The following table gathers 11 crystals of space group Cm that contain tellurium, together with their density, formation energy and mean nearest-neighbour distance as calculated at the LDA level in CP2K 2026.2.

| crystal | density (g/cm³) | formation energy (eV/atom) | mean nearest-neighbour distance (Å) |
|---|---|---|---|
| Ga4TeSe2S | 5.09 | −0.5301 | 2.423 |
| Ga5InTe6 | 5.65 | −0.3240 | 2.557 |
| TiSn3Te3SeS4 | 5.31 | −0.4907 | 2.576 |
| GeSnSb4Te4S4 | 5.81 | −0.1908 | 2.688 |
| Al2GaCd3Bi3Te3 | 6.35 | −0.1784 | 2.698 |
| In3Ag3TeSe5 | 7.50 | −0.3037 | 2.727 |
| In3Ag3Te5Se | 7.67 | −0.2048 | 2.843 |
| GeSb2Te3Se | 6.49 | −0.1084 | 2.869 |
| AlGa2In3Te6 | 6.65 | −0.2847 | 2.912 |
| Sb4Te5Se | 6.58 | −0.1279 | 2.957 |
| GeSnSb4Te8 | 6.59 | −0.1216 | 2.966 |

The formation energy is highest for GeSb2Te3Se, at −0.1084 eV/atom, and lowest for Ga4TeSe2S, at −0.5301 eV/atom. On the whole, the formation energy rises along with the mean nearest-neighbour distance: where the mean nearest-neighbour distance is larger, the formation energy is usually higher too.

Contrary to this tendency, AlGa2In3Te6 has a larger mean nearest-neighbour distance than Al2GaCd3Bi3Te3 (2.912 Å against 2.698 Å), while its formation energy is lower (−0.2847 eV/atom against −0.1784 eV/atom). Likewise, the formation energy of In3Ag3TeSe5, −0.3037 eV/atom, is lower than that of GeSnSb4Te4S4, −0.1908 eV/atom, even though the mean nearest-neighbour distance of In3Ag3TeSe5 is larger (2.727 Å versus 2.688 Å). If we split the table into the 3 crystals that contain sulfur and the remaining ones, the mean formation energy is −0.4039 eV/atom for the first group and −0.2067 eV/atom for the second.